The table lists the density and volume per atom of 9 crystals of two elements, calculated with RPBE in VASP. The column of mean atomic mass is derived from the formula alone.

| crystal | density (g/cm³) | mean atomic mass (u) | volume per atom (Å³) |
|---|---|---|---|
| PdPt (R-3m) | 15.91 | 150.8 | 15.7 |
| HfO2 (Pca2_1) | 10.14 | 70.2 | 11.5 |
| Ga3Se (Cu3Au type) | 5.33 | 72.0 | 22.5 |
| ScAs (rock salt) | 4.68 | 59.9 | 21.3 |
| Ag2O (Pn-3m) | 6.56 | 77.2 | 19.6 |
| HfO2 (rutile) | 9.00 | 70.2 | 12.9 |
| CuO (C2/c) | 5.69 | 39.8 | 11.6 |
| Nb2N (P-3m1) | 7.92 | 66.6 | 14.0 |
| CaCl2 (rutile) | 1.98 | 37.0 | 31.0 |

In most cases, the density is lower where the volume per atom is larger. Compared with CuO, PdPt has a larger volume per atom, 15.7 Å³ against 11.6 Å³, and nevertheless a higher density, 15.91 g/cm³ against 5.69 g/cm³. PdPt is the denser of the two despite its larger volume per atom, because its mean atomic mass is higher: 150.8 u against 39.8 u for CuO. The volume per atom spans from 11.5 Å³ for HfO2 (Pca2_1) to 31.0 Å³ for CaCl2.